The following table presents the ionisation energy and electron affinity of 8 sheets that contain tellurium, as calculated with HSE03 using VASP 6.6.1. Prior to these calculations, the structures were relaxed with PBE+D3(BJ).

```
crystal,form,ionisation energy (eV),electron affinity (eV)
InTe,"parallel, Te over Te",5.48,3.8
MnBi2Te4,single layer,5.15,3.8
MnBiSbTe4,2 layers,4.54,3.9
Sb2Te3,single layer,5.03,4.0
Sb2Te2Se,single layer,5.07,4.2
BiSb7Te12,2 layers,4.76,4.2
Bi2Te3,2 layers,5.15,4.4
Sb2TeSe2,2 layers,5.28,4.6
```

The values given here reveal no systematic dependence of the ionisation energy on the electron affinity.